Crystals of space group I4/mmm that contain phosphorus and their formation energy, lattice parameter a and density

Each row is one of 9 crystals of space group I4/mmm that contain phosphorus, and the columns give its formation energy, lattice parameter a and density as calculated with SevenNet-l3i5 using SevenNet.

| crystal | formation energy (eV/atom) | a (Å) | density (g/cm³) |
|---|---|---|---|
| YAu2P2 | -0.4645 | 3.9785 | 9.7 |
| YRu2P2 | -1.0537 | 4.0588 | 7.4 |
| LaCo2P2 | -1.0371 | 3.7654 | 6.6 |
| CaAg2P2 | -0.4225 | 4.1962 | 5.5 |
| LiCu2P2 | -0.3178 | 3.8770 | 4.5 |
| Ba2Sr2P2O | -1.5696 | 4.8951 | 4.3 |
| Mg2InPO2 | -1.5255 | 3.9232 | 4.2 |
| LaMg2PO2 | -2.0704 | 4.0886 | 4.2 |
| YMg2PO2 | -2.1538 | 3.9702 | 3.7 |

Where the formation energy is higher, the density is usually higher too. YRu2P2 and LiCu2P2 break the rule: LiCu2P2 has a higher formation energy (-0.3178 eV/atom against -1.0537 eV/atom) and still a lower density (4.5 g/cm³ against 7.4 g/cm³). Take the 4 crystals that contain oxygen. Their mean density is 4.1 g/cm³, against 6.7 g/cm³ for the others. Start with the extremes: the density is highest for YAu2P2, at 9.7 g/cm³, and lowest for YMg2PO2, at 3.7 g/cm³.